Computed surface energy, electron affinity and minimum direct gap in films with (110) faces

The values in this table were calculated, not taken from elsewhere: surface energy, electron affinity and minimum direct gap for 8 films with (110) faces, from r2SCAN runs in VASP.

```
crystal       crystal structure    film  surface energy (J/m²)  electron affinity (eV)  minimum direct gap (eV)
GeO2(110)                rutile   9.4 Å                    1.3                    5.99                    2.030
SnSiO4(110)              C222_1   5.1 Å                    0.5                    5.23                    3.624
ZnO(110)              rock salt   9.0 Å                    1.7                    4.83                    0.456
InAgSe2(110)              I-42d  12.9 Å                    0.3                    4.66                    1.163
MgSiAs2(110)              I-42d   4.2 Å                    0.6                    4.22                    1.518
AlInP2(110)               I-42d   4.0 Å                    0.7                    3.60                    2.504
MgO(110)            zinc blende   6.5 Å                    1.5                    2.32                    3.732
LiCl(110)             rock salt   5.4 Å                    0.4                    1.29                    5.397
```

In terms of surface energy, ZnO(110) was at the top with 1.7 J/m² and InAgSe2(110) at the bottom with 0.3 J/m². Across these crystals, knowing the minimum direct gap told little about the surface energy.